We computed surface energy and work function with PBE in Quantum ESPRESSO 7.5 for 11 films with (001) faces, and the table gives the results.

| crystal | crystal structure | film | surface energy (J/m²) | work function (eV) |
|---|---|---|---|---|
| ScHf4N5(001) | I4/m | 4.5 Å | 1.5 | 2.824 |
| Sc2Pt(001) | Pnma | 8.3 Å | 1.3 | 3.127 |
| Mo(001) | bcc | 9.5 Å | 3.2 | 3.835 |
| LuBi(001) | rock salt | 12.5 Å | 0.5 | 4.039 |
| Al2Ni(001) | Immm | 16.0 Å | 1.6 | 4.114 |
| CuAuSn2(001) | Pnnm | 6.5 Å | 0.7 | 4.438 |
| NbW(001) | Cmme | 9.2 Å | 2.2 | 4.483 |
| CoGe(001) | P2_13 | 13.9 Å | 1.3 | 4.505 |
| V2B3(001) | Cmcm | 7.5 Å | 3.6 | 4.699 |
| FeB(001) | Pnma | 8.0 Å | 2.7 | 4.704 |
| NiS2(001) | Pnma | 8.3 Å | 0.3 | 5.079 |

At one end of the surface energy range we find V2B3(001) with 3.6 J/m², and at the other end NiS2(001) with 0.3 J/m². The work function and the surface energy appear to vary independently across this table. CuAuSn2(001) and NbW(001) have nearly the same work function (4.438 eV and 4.483 eV), but clearly different surface energies: 0.7 J/m² against 2.2 J/m².